This section reports the defect formation energy, outward shift of the neighbours and maximum shift of a host atom of 12 point defects in crystals that contain silicon. The values were calculated with UPET 0.3.1, using PET-OMAD-S.

| crystal | crystal structure | defect | defect formation energy (eV) | mean outward shift of neighbours (Å) | max. shift of a host atom (Å) |
|---|---|---|---|---|---|
| PdPtSi | half-Heusler | Si-on-Pt antisite, cell of 24 atoms | 2.02 | 0.038 | 0.0 |
| SiGe4Sn | P3m1 | Ge-on-Si antisite, cell of 24 atoms | -0.09 | 0.038 | 0.0 |
| ZrTiSi2 | Pmn2_1 | Ti-on-Zr antisite, cell of 32 atoms | 0.49 | -0.045 | 0.1 |
| SiGe | Iba2 | Ge-on-Si antisite, cell of 32 atoms | -0.26 | 0.053 | 0.1 |
| LaPt3Si | P4mm | La vacancy, cell of 29 atoms | 4.54 | -0.031 | 0.1 |
| TiNbSi4 | Amm2 | Nb-on-Si antisite (site 4 of 4), cell of 30 atoms | 1.60 | 0.078 | 0.2 |
| Pt8Si5Ge3 | Cm | Pt-on-Ge antisite (site 2 of 3), cell of 32 atoms | 1.06 | 0.028 | 0.3 |
| SiC | Amm2 | Si vacancy (next to 3 C), +3% biaxial strain in the (001) plane, cell of 31 atoms | 4.68 | 0.241 | 0.4 |
| TiPdSi2 | Pmn2_1 | Ti vacancy, cell of 31 atoms | 1.92 | -0.096 | 0.4 |
| SnGeSiC | P3m1 | Sn vacancy, cell of 35 atoms | 4.13 | 0.329 | 0.5 |
| HgSiSeC | – | Se-on-Si antisite, sheet, cell of 36 atoms | -1.57 | 0.193 | 0.7 |
| Si7Ge2SnC6 | Pm | C vacancy (site 5 of 6), cell of 31 atoms | 2.39 | -0.249 | 1.3 |

The 4 crystals that contain carbon have a mean maximum shift of a host atom of 0.7 Å, against 0.1 Å for the rest. Within this set, the defect formation energy cannot be inferred from the maximum shift of a host atom in any clear way.

Neutral defects are considered, with energies referred to the pure elements as the source and sink of atoms.